For 10 crystals of space group Amm2, the table gives the Young's modulus, longitudinal speed of sound and formation energy as obtained from PET-OMat-S calculations carried out with UPET 0.3.1.

```json
[
  {"crystal": "Si7C", "Young's modulus (GPa)": 157, "longitudinal speed of sound (km/s)": 8.584, "formation energy (eV/atom)": 0.195},
  {"crystal": "Si5Sn3", "Young's modulus (GPa)": 86, "longitudinal speed of sound (km/s)": 5.106, "formation energy (eV/atom)": 0.161},
  {"crystal": "Ni2CuAg3Sn2", "Young's modulus (GPa)": 74, "longitudinal speed of sound (km/s)": 3.805, "formation energy (eV/atom)": 0.061},
  {"crystal": "Mn3Ru3Ge2", "Young's modulus (GPa)": 151, "longitudinal speed of sound (km/s)": 4.890, "formation energy (eV/atom)": -0.040},
  {"crystal": "GaIn3BiAs3", "Young's modulus (GPa)": 50, "longitudinal speed of sound (km/s)": 3.438, "formation energy (eV/atom)": -0.111},
  {"crystal": "PtIrRuMo3", "Young's modulus (GPa)": 288, "longitudinal speed of sound (km/s)": 5.321, "formation energy (eV/atom)": -0.132},
  {"crystal": "Ti2Al5Ag", "Young's modulus (GPa)": 157, "longitudinal speed of sound (km/s)": 6.624, "formation energy (eV/atom)": -0.295},
  {"crystal": "Al3GaSbAs3", "Young's modulus (GPa)": 88, "longitudinal speed of sound (km/s)": 5.081, "formation energy (eV/atom)": -0.333},
  {"crystal": "Pd5IrSi2Ge", "Young's modulus (GPa)": 129, "longitudinal speed of sound (km/s)": 4.666, "formation energy (eV/atom)": -0.573},
  {"crystal": "Nb2VCN2", "Young's modulus (GPa)": 498, "longitudinal speed of sound (km/s)": 8.874, "formation energy (eV/atom)": -0.837}
]
```

If the crystals are compared in pairs, the one with the higher Young's modulus mostly has the higher longitudinal speed of sound too. An exception is found in Mn3Ru3Ge2 and Si5Sn3, where the crystal with the higher Young's modulus, Mn3Ru3Ge2 (151 GPa against 86 GPa), has the lower longitudinal speed of sound, 4.890 km/s against 5.106 km/s.